# Density and mean nearest-neighbour distance of crystals that contain arsenic

The table lists density and mean nearest-neighbour distance for 9 crystals that contain arsenic, calculated with PBEsol in the unnamed code.

```
crystal        structure  density (g/cm³)  mean nearest-neighbour distance (Å)
AlInSn4As2         P-6m2             6.44                               2.8691
Ta5Sb3As              Cm            12.54                               2.7215
LaAs2             P2_1/c             6.60                               2.6642
Ta5As4              I4/m            12.32                               2.6372
Ga2In2BiSbAs2         Pm             6.06                               2.5580
SrZn2AsP            P4mm             4.61                               2.5536
GaInAs2             Pmm2             5.47                               2.5079
InSbAsN              R3m             5.53                               2.3649
AlAsPN              Pmm2             3.97                               2.0818
```

No crystal in the table exceeds Ta5Sb3As in density (12.54 g/cm³), and none falls below AlAsPN (3.97 g/cm³). On the whole, the density is higher for crystals whose mean nearest-neighbour distance is larger. An exception: AlInSn4As2 has a larger mean nearest-neighbour distance than Ta5As4 (2.8691 Å against 2.6372 Å), yet its density is lower (6.44 g/cm³ against 12.32 g/cm³). Although LaAs2 and Ta5As4 almost match in mean nearest-neighbour distance, at 2.6642 Å and 2.6372 Å, their densities differ clearly, at 6.60 g/cm³ and 12.32 g/cm³.